### The effective hole mass and effective electron mass of crystals of four elements

For 11 crystals of four elements we have calculated the effective hole mass and effective electron mass with rSCAN, using VASP, and the results are collected in the following table. All crystal structures were first relaxed with a different method, namely LDA, and then used in these calculations. The mean atomic mass needs no calculation of this kind, since the formula determines it.

```
crystal             mean atomic mass (u)  hole mass (mₑ)  electron mass (mₑ)
La2SnPbO6 (R3)                        70            2.03               1.657
Mg2SiGeN4 (Pc)                        26            1.55               0.318
SiGeSn2O8 (Immm)                      39            1.35               0.265
La2ScAlO6 (P4/mmm)                    45            0.75               0.580
Sc2Al3GaN6 (P3m1)                     27            0.70               0.518
Li5InTeN2 (P4/mmm)                    34            0.69               0.239
MgZn3CdS5 (R3m)                       49            0.61               0.210
ZnCu2SiS4 (I-42m)                     44            0.56               0.252
SiGeSe2S2 (C2)                        54            0.56               0.512
MgZn3HgS5 (R3m)                       58            0.56               0.204
Ge2SnTe2Se (P3m1)                    100            0.05               0.197
```

The effective electron mass tends to follow the effective hole mass. Crystals whose effective hole mass is larger mostly show a larger effective electron mass, though not in every case. Li5InTeN2 is an exception: its effective hole mass is larger than that of SiGeSe2S2 (0.69 mₑ against 0.56 mₑ), yet its effective electron mass is smaller, 0.239 mₑ against 0.512 mₑ. The largest effective electron mass in the table belongs to La2SnPbO6 (1.657 mₑ), the smallest to Ge2SnTe2Se (0.197 mₑ).